# Overview of the calculated substitution energy and gap between filled and empty levels of selenium-doped crystals that contain sulfur

Listed below are the substitution energy and gap between filled and empty levels of 11 selenium-doped crystals that contain sulfur, as calculated with PBE+D3(BJ) in GPAW 26.7.0.

```
crystal   crystal structure                      defect  substitution energy (eV)  gap between filled and empty levels (eV)
Ga2CS                   R3m  Se-doped, cell of 28 atoms                      0.59                                      0.91
ZrHfS4                P-3m1  Se-doped, cell of 24 atoms                      0.56                                      0.65
ZrS2              CdI2 type  Se-doped, cell of 27 atoms                      0.52                                      0.60
WMoTeS3                P3m1  Se-doped, cell of 36 atoms                      0.40                                      0.00
HfSnS4                 P3m1  Se-doped, cell of 24 atoms                      0.34                                      1.01
ZrSnS4                 P2/m  Se-doped, cell of 24 atoms                      0.33                                      0.00
MoSnS4                P-6m2  Se-doped, cell of 24 atoms                      0.28                                      0.08
BiSBr                  Pnma  Se-doped, cell of 24 atoms                      0.27                                      1.83
BiSI                   Pnma  Se-doped, cell of 24 atoms                      0.23                                      1.63
Bi4Te3S3                R3m  Se-doped, cell of 30 atoms                      0.22                                      0.30
Sb2Te2S                 R3m  Se-doped, cell of 35 atoms                      0.09                                      0.53
```

Averaged over the 3 crystals that contain bismuth, the gap between filled and empty levels is 1.25 eV. For the other crystals, the average is 0.47 eV. The substitution energy and the gap between filled and empty levels do not appear to be related in any systematic way here.

The defect energies are stated for neutral defects, with atoms exchanged with the pure elements.